The following table presents calculated values of the effective electron mass and band gap for 6 crystals of space group R32 that contain oxygen. The calculations were performed in Quantum ESPRESSO with PBEsol. Structural relaxation had been carried out beforehand with PBE, and the resulting structures were used without further change. Whereas the other quantities were calculated, the mean atomic mass is fixed by the chemical formula.

| crystal | electron mass (mₑ) | band gap (eV) | mean atomic mass (u) |
|---|---|---|---|
| ScIn3O6 | 0.25 | 1.89 | 49 |
| SrGeO3 | 0.34 | 1.30 | 42 |
| AlInO3 | 0.25 | 2.27 | 38 |
| LaYAl2O6 | 1.28 | 4.53 | 38 |
| MgHfAl2O6 | 0.47 | 3.77 | 35 |
| BaAl2B2O7 | 0.54 | 4.62 | 27 |

On the whole, the band gap is larger where the effective electron mass is larger. Compared with AlInO3, SrGeO3 has the larger effective electron mass (0.34 mₑ against 0.25 mₑ) and nevertheless the smaller band gap (1.30 eV against 2.27 eV), contrary to the tendency.